Computed maximum shift of a host atom and outward shift of the neighbours of selected nickel vacancies

Calculations with SevenNet-0 in SevenNet were carried out for 8 nickel vacancies, and the resulting maximum shift of a host atom and outward shift of the neighbours are collected below.

| crystal | crystal structure | defect | max. shift of a host atom (Å) | mean outward shift of neighbours (Å) |
|---|---|---|---|---|
| NiCu | P4/nmm | Ni vacancy, cell of 31 atoms | 0.034 | -0.02 |
| Ni2Pd | P-3m1 | Ni vacancy, cell of 26 atoms | 0.074 | 0.00 |
| In2Ni9Sb | P4/mmm | Ni vacancy (site 4 of 4), cell of 47 atoms | 0.116 | -0.02 |
| CaAl2Ni3 | P6/mmm | Ni vacancy, cell of 35 atoms | 0.122 | 0.02 |
| CdNiO2 | R-3m | Ni vacancy, cell of 31 atoms | 0.139 | 0.14 |
| TiNiO3 | R-3 | Ni vacancy, cell of 39 atoms | 0.172 | 0.14 |
| Sr2Ni2SiGe | Pmm2 | Ni vacancy (next to 1 Ge and 2 Si), cell of 23 atoms | 0.221 | 0.22 |
| NiSb2O4 | P4_2/mbc | Ni vacancy, cell of 27 atoms | 0.736 | 0.24 |

The outward shift of the neighbours and the maximum shift of a host atom tend to rise together, with a larger outward shift of the neighbours usually accompanied by a larger maximum shift of a host atom. An exception is seen for the Ni vacancy in Ni2Pd and the Ni vacancy in In2Ni9Sb: the Ni vacancy in Ni2Pd has the larger outward shift of the neighbours of the two (0.00 Å against -0.02 Å), yet its maximum shift of a host atom is smaller (0.074 Å against 0.116 Å). Among the 3 crystals that contain oxygen, the maximum shift of a host atom averages 0.349 Å, against 0.113 Å among the others.